### Computed volume per atom and density for crystals that contain tin

The table below lists the volume per atom and density of 9 crystals that contain tin, calculated with PBE in VASP 6.6.1. The column with the mean atomic mass is derived from the formula and not from any calculation.

| crystal | structure | volume per atom (Å³) | density (g/cm³) | mean atomic mass (u) |
|---|---|---|---|---|
| Si6SnC9 | P3m1 | 10.85 | 3.781 | 24.71 |
| Ru2SnSeS2 | Pc | 18.16 | 7.072 | 77.32 |
| GeSnSb2Te3Se2 | Cm | 31.67 | 5.684 | 108.40 |
| In3Au7Sn2Bi3 | P3m1 | 25.27 | 11.336 | 172.51 |
| Ge3SnTe4 | P4/mmm | 28.66 | 6.134 | 105.88 |
| GeSn3O4 | P4/mmm | 16.15 | 6.333 | 61.59 |
| CaSc2SnO6 | R-3 | 13.55 | 4.225 | 34.47 |
| Li2MgSn | Heusler | 18.64 | 3.495 | 39.22 |
| SiSn | Pm | 27.79 | 4.385 | 73.40 |

The volume per atom ranges from 10.85 Å³ for Si6SnC9 to 31.67 Å³ for GeSnSb2Te3Se2. Crystals with a larger volume per atom tend to have a higher mean atomic mass as well.

The trend does not hold for Ge3SnTe4 and In3Au7Sn2Bi3. Although the volume per atom of Ge3SnTe4 is larger, at 28.66 Å³ compared with 25.27 Å³, its mean atomic mass is lower: 105.88 u against 172.51 u. Of the crystals in the table, 3 contain germanium. Their mean volume per atom is 25.49 Å³, against 19.04 Å³ for the others. With PBE, calculated volumes are usually slightly too large, and the densities correspondingly slightly too low.